**Computed values of net spin moments per atom, crystals of two elements**

This table holds the calculated net spin moments per atom of 7 crystals of two elements. The calculations were done in ABINIT at the PBEsol+U level. All calculations start from structures relaxed beforehand with PBEsol. Keep in mind that the mean atomic mass comes from the chemical formula, not from the calculations.

| crystal | structure | mean atomic mass (u) | net moment per atom (μB) |
|---|---|---|---|
| EuSe | rock salt | 115 | 3.500 |
| EuS | rock salt | 92 | 3.500 |
| EuO | rock salt | 84 | 3.499 |
| Gd2O3 | P-3m1 | 72 | 2.800 |
| VO | rock salt | 33 | 0.000 |
| V2O3 | R-3c | 30 | 0.800 |
| VO2 | P4_2/mnm | 28 | 0.333 |

Splitting the table helps here: the 3 crystals that contain vanadium have an average net spin moment per atom of 0.378 μB, the other crystals one of 3.325 μB. On the whole, a higher mean atomic mass tends to come with a larger net spin moment per atom. An exception: VO has a mean atomic mass of 33 u and V2O3 one of 30 u, so the mean atomic mass of VO is higher. Even so, the net spin moment per atom of VO (0.000 μB) is smaller than that of V2O3 (0.800 μB).